Each of the 11 crystals of three elements in the table has been treated with MACE-MPA-0 in MACE, and the volume per atom and formation energy given there are the results of these calculations.

\begin{tabular}{lrrr}
\hline
crystal & structure & volume per atom (Å³) & formation energy (eV/atom) \\
\hline
Mg3TeO6 & R-3 & 11.37 & -2.30 \\
Na2IrO3 & C2/m & 11.85 & -1.34 \\
Zr5TiN6 & C2/m & 11.86 & -1.72 \\
Sc5In2N7 & R-3m & 11.93 & -1.30 \\
Hf3InN4 & Pm-3m & 11.95 & -1.19 \\
VNi3Si4 & Pm & 12.52 & -0.40 \\
ScNbPt2 & Amm2 & 17.58 & -0.84 \\
CePdSn & half-Heusler & 25.87 & -0.82 \\
Si3Ge3Sn4 & Imm2 & 26.76 & 0.11 \\
Cd6SeS5 & Cm & 26.93 & -0.65 \\
GaInSb2 & R3m & 32.97 & -0.13 \\
\hline
\end{tabular}

The table shows a general tendency for the formation energy to rise with the volume per atom, even if individual crystals depart from it. Counter to this trend, the volume per atom of CePdSn (25.87 Å³) is larger than that of VNi3Si4 (12.52 Å³), and yet the formation energy of CePdSn (-0.82 eV/atom) is lower than that of VNi3Si4 (-0.40 eV/atom).